## Computed surface energy and work function of films that contain tin

The data cover 9 films that contain tin. Their surface energy and work function were computed in SIESTA at the PBEsol level.

| crystal | crystal structure | film | surface energy (J/m²) | work function (eV) |
|---|---|---|---|---|
| SrSnP(100) | P4/nmm | 10.8 Å | 0.80 | 3.27 |
| ZrCo2Sn(110) | Heusler | 8.8 Å | 1.94 | 3.72 |
| MgCuSn(110) | half-Heusler | 10.9 Å | 1.12 | 3.98 |
| NiCuAgSn(110) | F-43m | 8.7 Å | 1.23 | 4.37 |
| CuAgSn(001) | I4/mmm | 6.6 Å | 0.93 | 4.40 |
| GeSn(10-10) | NiAs type | 6.7 Å | 0.58 | 4.45 |
| PtSn(11-20) | NiAs type | 8.2 Å | 1.39 | 4.48 |
| AuPd2Sn2(11-20) | P3m1 | 4.4 Å | 1.01 | 4.57 |
| Ni3Sn(0001) | P6_3/mmc | 6.3 Å | 1.92 | 4.65 |

The largest work function in the table belongs to Ni3Sn(0001), at 4.65 eV. The smallest belongs to SrSnP(100), at 3.27 eV. In this table, the work function does not follow the surface energy in any clear way. ZrCo2Sn(110) and Ni3Sn(0001) have nearly the same surface energy, at 1.94 J/m² and 1.92 J/m². Their values of the work function differ clearly, at 3.72 eV and 4.65 eV.